Worked example on crystals that contain silicon: volume per atom, formation energy and density

We calculated the volume per atom, formation energy and density for 14 crystals that contain silicon with LDA in SIESTA. The results are given in the table.

```
crystal	structure	volume per atom (Å³)	formation energy (eV/atom)	density (g/cm³)
SiGe2Sn3C2	P3m1	19.401	0.5444	5.922
Si4Ge3Sn2C3	P3m1	16.721	0.4399	4.996
Si3Ge2Sn2C3	R3m	16.123	0.3512	5.180
Zr2Si3Sn2C3	R3m	15.912	0.2103	5.637
HfSi3Ge2C2	P3m1	14.698	0.1213	6.101
CoRuSiGe	P4mm	12.485	-0.2472	8.669
MoSiGe	P4mm	13.887	-0.3805	7.839
ZrNb3Si4	Pmm2	15.767	-0.4431	6.349
SrSi2	R-3m	23.021	-0.4644	3.457
CoRu3Si3Ge	Pm	12.997	-0.4784	8.289
CoIr2Si6	Immm	14.145	-0.5444	7.981
Ti3SiSe8	C2/m	20.639	-0.8447	5.387
ZrSi3Ge2N8	C2/m	9.725	-1.0786	5.279
HfSi2GeO8	P3m1	20.637	-2.7319	2.919
```

Reading down the column, we found the highest density for CoRuSiGe (8.669 g/cm³) and the lowest density for HfSi2GeO8 (2.919 g/cm³). When the crystals were compared by volume per atom and by density, a larger volume per atom was mostly matched by a lower density.

One exception was ZrNb3Si4. Its volume per atom of 15.767 Å³ was larger than the 9.725 Å³ of ZrSi3Ge2N8, but its density of 6.349 g/cm³ was higher than the 5.279 g/cm³ of ZrSi3Ge2N8. The crystal ZrNb3Si4 was the denser of the two, although its volume per atom was larger than that of ZrSi3Ge2N8. The reason was that its atoms were heavier on average: 60 u against 31 u. Since density is the mean atomic mass divided by the volume per atom, the heavier atoms more than made up for the extra volume. Although their volumes per atom were close (20.639 Å³ for Ti3SiSe8, 20.637 Å³ for HfSi2GeO8), the densities differed clearly: 5.387 g/cm³ against 2.919 g/cm³. Taking only the 3 crystals that contain cobalt, we obtained a mean density of 8.313 g/cm³, compared with 5.370 g/cm³ for all others.